### Zinc vacancies, calculated defect formation energy, maximum shift of a host atom, outward shift of the neighbours and maximum atomic spin moment

The following table gives defect formation energy, maximum shift of a host atom, outward shift of the neighbours and maximum atomic spin moment for 13 zinc vacancies. These are calculated values, obtained with VASP 6.6.1 at the PBE level.

| crystal | crystal structure | defect | defect formation energy (eV) | max. shift of a host atom (Å) | mean outward shift of neighbours (Å) | max. spin moment of an atom (μB) |
|---|---|---|---|---|---|---|
| Zn2Ni3O8 | P6_3mc | Zn vacancy (4-fold site), cell of 25 atoms | 4.586 | 0.046 | 0.0 | 0.3 |
| MnZn | CsCl type | Zn vacancy, cell of 31 atoms | 1.325 | 0.123 | −0.1 | 3.5 |
| MgZnSe2 | R-3m | Zn vacancy, cell of 27 atoms | 1.998 | 0.127 | 0.1 | 0.0 |
| Mg2ZnO3 | C2/m | Zn vacancy, cell of 35 atoms | 4.808 | 0.129 | 0.1 | 0.1 |
| MgZn4O5 | R-3m | Zn vacancy (site 1 of 2), cell of 39 atoms | 4.287 | 0.143 | 0.1 | 0.2 |
| ZnTe | I-4m2 | Zn vacancy, −1% biaxial strain in the (001) plane, cell of 31 atoms | 1.096 | 0.185 | −0.2 | 0.0 |
| Mg2ZnCdO4 | P3m1 | Zn vacancy, cell of 31 atoms | 5.489 | 0.228 | 0.2 | 0.4 |
| MgZn5O6 | P31m | Zn vacancy (site 1 of 2), cell of 35 atoms | 5.395 | 0.244 | 0.2 | 0.3 |
| Mg3Zn4O7 | R3m | Zn vacancy (site 2 of 4), cell of 41 atoms | 5.409 | 0.256 | 0.3 | 0.3 |
| Mg3ZnO4 | P-42m | Zn vacancy, −1% biaxial strain in the (001) plane, cell of 31 atoms | 5.990 | 0.272 | 0.3 | 0.3 |
| MgZn2O3 | Cm | Zn vacancy (site 2 of 4), cell of 35 atoms | 5.532 | 0.277 | 0.2 | 0.2 |
| HfZn2O4 | spinel | Zn vacancy, cell of 27 atoms | 5.292 | 0.295 | 0.2 | 0.1 |
| MgZnO2 | P3m1 | Zn vacancy, −1% biaxial strain in the (0001) plane, cell of 35 atoms | 5.549 | 0.350 | 0.2 | 0.3 |

At the top of the range for defect formation energy is the Zn vacancy in Mg3ZnO4, with 5.990 eV. At the bottom is the Zn vacancy in ZnTe, with 1.096 eV. A higher defect formation energy tends to go with a larger outward shift of the neighbours, although not in every case.

Compare the Zn vacancy in MgZnO2 with the Zn vacancy in Mg3Zn4O7: defect formation energy 5.549 eV against 5.409 eV, outward shift of the neighbours 0.2 Å against 0.3 Å. Here the higher defect formation energy comes with a smaller outward shift of the neighbours, contrary to the tendency. Averaged over the 10 crystals that contain oxygen, the defect formation energy is 5.234 eV. For the others the mean is 1.473 eV. Defect energies are given for neutral defects, with atoms exchanged with the pure elements.